Calculated values of Poisson's ratio, shear modulus and volume per atom are given for 14 crystals that contain ruthenium. All calculations were carried out in UPET at the PET-OMat-S level.

| crystal | Poisson's ratio | shear modulus (GPa) | volume per atom (Å³) |
|---|---|---|---|
| NiRu2Si6 (I4/mmm) | 0.4128 | 30.5 | 14.64 |
| Co2NiRuSi8 (Cm) | 0.3828 | 39.3 | 13.60 |
| Ru4Ge3Sn (R3) | 0.3238 | 62.9 | 15.39 |
| TaInCoRu (P4mm) | 0.3164 | 69.9 | 15.75 |
| CuRu3 (Pmm2) | 0.3072 | 112.4 | 13.42 |
| RuRe3 (P2_1/m) | 0.3061 | 143.4 | 14.79 |
| Al4NiCu2Ru (Pmmm) | 0.3029 | 67.2 | 13.00 |
| Ta4CrRu3N4 (I4mm) | 0.2964 | 129.0 | 11.98 |
| Co2NiRu (P3m1) | 0.2902 | 99.8 | 11.75 |
| NiPtRu2 (Cmmm) | 0.2858 | 126.6 | 13.63 |
| Ru3W (Pmmm) | 0.2857 | 143.5 | 14.41 |
| Al2Ru (I4/mmm) | 0.2351 | 107.6 | 14.01 |
| RuOs3P8 (C2/m) | 0.2337 | 129.9 | 14.91 |
| CoRu (Cm) | 0.2174 | 134.6 | 12.27 |

The lowest Poisson's ratio was calculated for CoRu, 0.2174, whereas NiRu2Si6 reaches the highest Poisson's ratio in the set, 0.4128. The Poisson's ratios roughly run against the shear moduli, with the lower Poisson's ratios found mostly among the crystals of higher shear modulus. A counterexample is RuRe3, whose shear modulus (143.4 GPa) is higher than that of Al2Ru (107.6 GPa) but whose Poisson's ratio (0.3061) is higher than the value for Al2Ru (0.2351).